Crystals that contain molybdenum: formation energy and effective hole mass

GPAW calculations with PBE+D3(BJ) gave the formation energy and effective hole mass of the 7 crystals that contain molybdenum tabulated below. Mean atomic masses follow from the formulas, not from the calculations.

| crystal | mean atomic mass (u) | formation energy (eV/atom) | hole mass (mₑ) |
|---|---|---|---|
| MoTeSe (Pmma) | 100.84 | -0.473 | 1.530 |
| WMoTeSe2S (Pm) | 99.57 | -0.579 | 1.012 |
| Mo2TeS3 (Cm) | 69.28 | -0.820 | 0.942 |
| Mo4Se5S3 (Cm) | 72.90 | -0.808 | 0.841 |
| W3MoSe6S2 (Pm) | 98.78 | -0.688 | 0.825 |
| Mo2SeS3 (C2/m) | 61.18 | -0.932 | 0.800 |
| Mo3Se2S4 (P1) | 63.78 | -0.908 | 0.773 |

- Of these crystals, MoTeSe has the largest effective hole mass, at 1.530 mₑ, and Mo3Se2S4 the smallest effective hole mass, at 0.773 mₑ.
- Formation energy and effective hole mass tend to rise together: a higher formation energy mostly means a larger effective hole mass.
- W3MoSe6S2 is an exception: its formation energy is higher than that of Mo2TeS3 (-0.688 eV/atom against -0.820 eV/atom), yet its effective hole mass is smaller (0.825 mₑ against 0.942 mₑ).
- Averaged over the 3 crystals that contain tellurium, the effective hole mass is 1.161 mₑ. Over the others it is 0.810 mₑ.